Calculated volumes per atom of crystals that contain copper

We calculated the volumes per atom of 20 crystals that contain copper. The method was PET-MAD-S 1.6. The calculations ran in UPET. Unlike the other values, the mean atomic mass is fixed by the formula.

<table>
<tr><th>crystal</th><th>structure</th><th>volume per atom (Å³)</th><th>mean atomic mass (u)</th></tr>
<tr><td>LiYCu2P2</td><td>P-3m1</td><td>14.98</td><td>47.5</td></tr>
<tr><td>MgCuF3</td><td>cubic perovskite</td><td>11.35</td><td>29.0</td></tr>
<tr><td>Cs2TiCu2Se4</td><td>P4_2/mcm</td><td>27.48</td><td>84.1</td></tr>
<tr><td>MgCu2</td><td>cubic Laves</td><td>14.03</td><td>50.5</td></tr>
<tr><td>SrCu2As2</td><td>I4/mmm</td><td>18.89</td><td>72.9</td></tr>
<tr><td>CuTe</td><td>rock salt</td><td>20.49</td><td>95.6</td></tr>
<tr><td>Na2ScCuF6</td><td>Fm-3m</td><td>14.06</td><td>26.8</td></tr>
<tr><td>InCdCuO3</td><td>P3m1</td><td>12.17</td><td>56.5</td></tr>
<tr><td>Cu2GeS3</td><td>Imm2</td><td>18.32</td><td>49.3</td></tr>
<tr><td>Al2CuRh</td><td>P4mm</td><td>13.59</td><td>55.1</td></tr>
<tr><td>MgCu2SnS4</td><td>I-4</td><td>20.63</td><td>49.8</td></tr>
<tr><td>Cu2AgAu</td><td>Pmm2</td><td>14.72</td><td>108.0</td></tr>
<tr><td>CdCu2GeSe4</td><td>I-42m</td><td>23.16</td><td>78.5</td></tr>
<tr><td>CuCl</td><td>rock salt</td><td>16.29</td><td>49.5</td></tr>
<tr><td>Cu5Mo</td><td>R-3c</td><td>12.30</td><td>68.9</td></tr>
<tr><td>Ni6Cu2PdSn3</td><td>P-3m1</td><td>13.27</td><td>78.5</td></tr>
<tr><td>Y2Ga8Cu</td><td>P4/mmm</td><td>18.44</td><td>72.6</td></tr>
<tr><td>TiCu4W3</td><td>I4mm</td><td>14.01</td><td>106.7</td></tr>
<tr><td>CuAgS</td><td>Cmcm</td><td>18.05</td><td>67.8</td></tr>
<tr><td>InCu3</td><td>P-3m1</td><td>14.60</td><td>76.4</td></tr>
</table>

Cs2TiCu2Se4 has the largest volume per atom, with 27.48 Å³. MgCuF3 has the smallest, with 11.35 Å³. Compare the mean atomic mass with the volume per atom. No clear pattern appears. MgCu2 and MgCu2SnS4 have nearly the same mean atomic mass: 50.5 u and 49.8 u. Their volumes per atom differ clearly: 14.03 Å³ and 20.63 Å³.